# Table of maximum zone-centre phonon frequency without LO shift and mean nearest-neighbour distance for crystals of space group Imm2

For 13 crystals of space group Imm2, the table gives the maximum zone-centre phonon frequency without LO shift and mean nearest-neighbour distance as calculated with SevenNet-0 in SevenNet.

```
crystal     max. phonon at Γ, no LO shift (cm⁻¹)  mean nearest-neighbour distance (Å)
NbCrWN3                                    611.9                               2.0745
SrHfGa2O6                                  685.1                               2.0126
Mg4Cd3O7                                   546.3                               2.0481
GeSb2Te3S                                  200.2                               2.7791
Cd3Cu4O7                                   508.2                               2.0262
ScTaNb2Mn2                                 249.2                               2.6298
VW3Si7Ge                                   360.7                               2.5806
Si7Sn3                                     421.9                               2.4359
SrTi2PbO6                                  783.6                               2.0256
Hf2Ti2NbN5                                 525.9                               2.1855
Al2B3Sb5                                   525.1                               2.3680
Sc2GaIn2N5                                 548.2                               2.2406
FeCoNi                                     217.8                               2.4812
```

At the extremes of maximum zone-centre phonon frequency without LO shift stand SrTi2PbO6 with 783.6 cm⁻¹ and GeSb2Te3S with 200.2 cm⁻¹. On the whole, the maximum zone-centre phonon frequency without LO shift falls as the mean nearest-neighbour distance rises, though not in every case.

An exception is Sc2GaIn2N5: its mean nearest-neighbour distance is larger than that of Cd3Cu4O7 (2.2406 Å against 2.0262 Å), yet its maximum zone-centre phonon frequency without LO shift is higher (548.2 cm⁻¹ against 508.2 cm⁻¹). Although the mean nearest-neighbour distance of Cd3Cu4O7 (2.0262 Å) is close to that of SrTi2PbO6 (2.0256 Å), their maximum zone-centre phonon frequency without LO shift differs clearly: 508.2 cm⁻¹ against 783.6 cm⁻¹. A mean maximum zone-centre phonon frequency without LO shift of 630.8 cm⁻¹ holds for the 4 crystals that contain oxygen, and one of 406.8 cm⁻¹ for the others.